For 19 crystals that contain nickel, shear modulus, transverse speed of sound, elastic constant C11 and Poisson's ratio were calculated with MACE-MPA-0 using MACE 0.3.16. The results are listed below.

```
crystal        structure  shear modulus (GPa)  transverse speed of sound (km/s)  C11 (GPa)  Poisson's ratio
NiReBi      half-Heusler                   14                              1.01        158            0.446
InNi3Bi            P-6m2                   39                              1.99        152            0.327
ScNiAu2O4          P-3m1                   45                              2.25        154            0.328
NiAg                R-3m                   48                              2.25        215            0.326
NiS            NiAs type                   28                              2.26        169            0.401
NiCuPt              P3m1                   72                              2.33        326            0.329
Fe2Ni3Pt3          P-4m2                   89                              2.55        288            0.320
NiMoSi      half-Heusler                   49                              2.65        264            0.385
NiPtRh6            P-6m2                   97                              2.74        435            0.327
Ni3Pd              P-6m2                   77                              2.83        314            0.326
CoNi2Pd             P3m1                   81                              2.91        325            0.316
MnNi4Cu3          I4/mmm                   75                              2.96        281            0.297
FeCo2Ni4Pt          P4mm                   96                              3.00        288            0.298
Ni3Pd               R-3m                   86                              3.00        335            0.312
MnNi           CsCl type                   67                              3.00        195            0.315
Al2Ni2Cu            P3m1                   55                              3.10        196            0.305
CoNi2TeO6             R3                   68                              3.35        282            0.323
ScNiAs      half-Heusler                   68                              3.36        209            0.284
NbAl5Ni4          P4/mmm                   77                              3.60        226            0.305
```

The table shows a tendency for transverse speed of sound to be lower where Poisson's ratio is higher. Compare CoNi2TeO6 and MnNi4Cu3: CoNi2TeO6 has the higher Poisson's ratio (0.323, 0.297), yet its transverse speed of sound of 3.35 km/s is higher than that of MnNi4Cu3, 2.96 km/s. NiMoSi and NiAg also break the tendency. NiMoSi has the higher Poisson's ratio of the two, 0.385 against 0.326, but its transverse speed of sound of 2.65 km/s is higher than the 2.25 km/s of NiAg.